**How crystals that contain germanium compare in formation energy and volume per atom**

For 12 crystals that contain germanium, we calculated the formation energy and volume per atom. The calculations used PBE and were carried out in GPAW. No calculation was needed for the mean atomic mass. The chemical formula fixes it.

```
crystal	structure	formation energy (eV/atom)	volume per atom (Å³)	mean atomic mass (u)
GeSb	zinc blende	0.28	33.465	97.19
ZrGe3Sn4	P3m1	0.20	31.310	97.99
Ge2Sb2Se5	Cm	-0.22	27.008	87.07
Ge6Te3Se2S	C2	-0.14	25.435	84.05
GeBiSbS4	I-4m2	-0.19	24.163	75.94
ScNbGe2	Pmn2_1	-0.59	17.782	70.78
TiMoGe2	P4mm	-0.29	15.746	72.27
Ta3Si4Ge2	C2	-0.37	15.261	88.94
SiGeO4	C222_1	-2.12	15.220	27.45
Mo10Si3Ge3	Fmm2	-0.27	14.790	78.85
Si3GePb2C6	P31m	0.58	13.266	53.61
CoNiSiGe	Pmn2_1	-0.38	12.738	54.59
```

There is a clear tendency here. The volume per atom is usually larger when the mean atomic mass is higher. Compare Ta3Si4Ge2 with GeBiSbS4. The mean atomic mass is 88.94 u for Ta3Si4Ge2 and 75.94 u for GeBiSbS4. The volume per atom is 15.261 Å³ for Ta3Si4Ge2 and 24.163 Å³ for GeBiSbS4. So Ta3Si4Ge2 has the higher mean atomic mass but the smaller volume per atom. The volume per atom is largest for GeSb (33.465 Å³) and smallest for CoNiSiGe (12.738 Å³). The mean volume per atom comes to 14.255 Å³ for the 5 crystals that contain silicon. It comes to 24.987 Å³ for all the others.